Single layers and their mean nearest-neighbour distance, band gap, electron affinity and ionisation energy

Calculations with r2SCAN+D3(BJ), run in VASP, provide the mean nearest-neighbour distance, band gap, electron affinity and ionisation energy of the 9 single layers listed below.

| crystal | mean nearest-neighbour distance (Å) | band gap (eV) | electron affinity (eV) | ionisation energy (eV) |
|---|---|---|---|---|
| TiCl3 | 2.419 | 0.62 | 5.053 | 5.7 |
| ZrSnS4 | 2.556 | 0.66 | 6.246 | 6.9 |
| ZrSe3 | 2.539 | 0.87 | 4.758 | 5.6 |
| ZrHf3Se8 | 2.667 | 0.92 | 5.000 | 5.9 |
| VF4 | 1.813 | 1.23 | 7.077 | 8.3 |
| In2Te5 | 2.812 | 1.36 | 3.853 | 5.2 |
| SbAsO4 | 1.745 | 4.28 | 2.703 | 7.0 |
| ScCl3 | 2.492 | 4.35 | 4.191 | 8.5 |
| BaSnF4 | 2.323 | 4.58 | 1.343 | 5.9 |

Of all the entries, BaSnF4 shows the largest band gap (4.58 eV) and TiCl3 the smallest (0.62 eV). A larger electron affinity is usually accompanied by a smaller band gap in this table. Not every pair follows the trend. VF4, whose electron affinity is larger than that of TiCl3 (7.077 eV versus 5.053 eV), has a band gap of 1.23 eV, which is larger than the 0.62 eV found for TiCl3.